Sheets that contain selenium compared by density of states near the Fermi level and work function

Here we look at 8 sheets that contain selenium. For each one, the density of states near the Fermi level and work function were computed with rVV10, using VASP, and the results are collected in the table. The geometry of each crystal comes from an earlier relaxation with PBE+D3(BJ), a separate method.

```
crystal,form,DOS within 0.2 eV of the Fermi level (states/eV per atom),work function (eV)
ScNbSe4,single layer,0.2,5.7
ZrSnSe2S2,single layer,0.2,6.0
TaNbPdSe6,single layer,0.2,5.3
NbSbSe4,2 layers,0.2,5.4
ZrSnSe4,single layer,0.2,5.9
TaWSe4,2 layers,0.6,5.5
Sn2Pb2Se3S3,single layer,0.6,5.7
TaSe2,4 layers,0.8,5.5
```

For work function, the table runs from 5.3 eV for TaNbPdSe6 up to 6.0 eV for ZrSnSe2S2. For density of states near the Fermi level and work function, this table shows no clear relation.